**Crystals of space group P2_1 that contain oxygen: effective electron mass, lattice parameter c and volume per atom**

This table holds effective electron mass, lattice parameter c and volume per atom for 6 crystals of space group P2_1 that contain oxygen. The values come from LDA calculations run in VASP 6.6.1.

\begin{tabular}{lrrr}
\hline
crystal & electron mass (mₑ) & c (Å) & volume per atom (Å³) \\
\hline
ZrHfO4 & 1.276 & 5.220 & 11.21 \\
ZrGeO4 & 0.598 & 5.246 & 10.35 \\
SiGeN2O & 0.436 & 5.361 & 12.69 \\
Hf2TeSO2 & 0.935 & 5.795 & 15.98 \\
ZrHfTeSO2 & 0.758 & 5.854 & 16.17 \\
SiGeO4 & 0.533 & 6.887 & 13.82 \\
\hline
\end{tabular}

Crystals with a larger volume per atom mostly have a larger lattice parameter c as well. An exception appears with ZrHfO4 (volume per atom 11.21 Å³, lattice parameter c 5.220 Å) and ZrGeO4 (volume per atom 10.35 Å³, lattice parameter c 5.246 Å): the crystal with the larger volume per atom, ZrHfO4, has the smaller lattice parameter c. Of all entries, SiGeO4 has the largest lattice parameter c (6.887 Å) and ZrHfO4 the smallest lattice parameter c (5.220 Å). The 3 crystals that contain zirconium have a mean lattice parameter c of 5.440 Å. The others average 6.014 Å.